Calculated mean nearest-neighbour distance, maximum zone-centre phonon frequency without LO shift, density and minimum optical phonon frequency for crystals of space group R3m

Each of the 14 crystals of space group R3m in this table has its mean nearest-neighbour distance, maximum zone-centre phonon frequency without LO shift, density and minimum optical phonon frequency given, calculated with PBEsol in the unnamed code.

| crystal | mean nearest-neighbour distance (Å) | max. phonon at Γ, no LO shift (cm⁻¹) | density (g/cm³) | min. optical phonon at Γ (cm⁻¹) |
|---|---|---|---|---|
| InAuTe2 | 2.7464 | 171.72 | 7.195 | 23.8 |
| In2BiSb | 2.8472 | 165.19 | 6.419 | 25.8 |
| Zn4CdSe2S3 | 2.3585 | 335.30 | 4.850 | 33.5 |
| Ga2BiSb | 2.6722 | 205.01 | 6.487 | 34.2 |
| Al2GaInBAs5 | 2.3631 | 618.14 | 4.718 | 37.1 |
| Al2BiSb | 2.6888 | 312.05 | 5.231 | 39.0 |
| Zn3HgSeS3 | 2.3718 | 301.40 | 5.552 | 44.5 |
| Al6GaP7 | 2.3660 | 479.01 | 2.605 | 50.7 |
| Al4SbP3 | 2.3984 | 437.54 | 2.990 | 52.1 |
| Si4Ge | 2.3593 | 495.19 | 2.994 | 61.5 |
| SrZnGaPt | 2.6912 | 213.12 | 7.834 | 76.3 |
| Si4C | 2.0797 | 714.77 | 2.636 | 77.8 |
| V2GaC | 2.1666 | 722.95 | 6.590 | 124.7 |
| TaMoCN | 2.1255 | 728.22 | 11.835 | 147.3 |

The minimum optical phonon frequency ranges from 23.8 cm⁻¹ for InAuTe2 up to 147.3 cm⁻¹ for TaMoCN. Crystals with a higher minimum optical phonon frequency mostly have a higher maximum zone-centre phonon frequency without LO shift too. Compare SrZnGaPt and Al2GaInBAs5. The minimum optical phonon frequency of SrZnGaPt is higher, 76.3 cm⁻¹ against 37.1 cm⁻¹, but its maximum zone-centre phonon frequency without LO shift is lower: 213.12 cm⁻¹ against 618.14 cm⁻¹.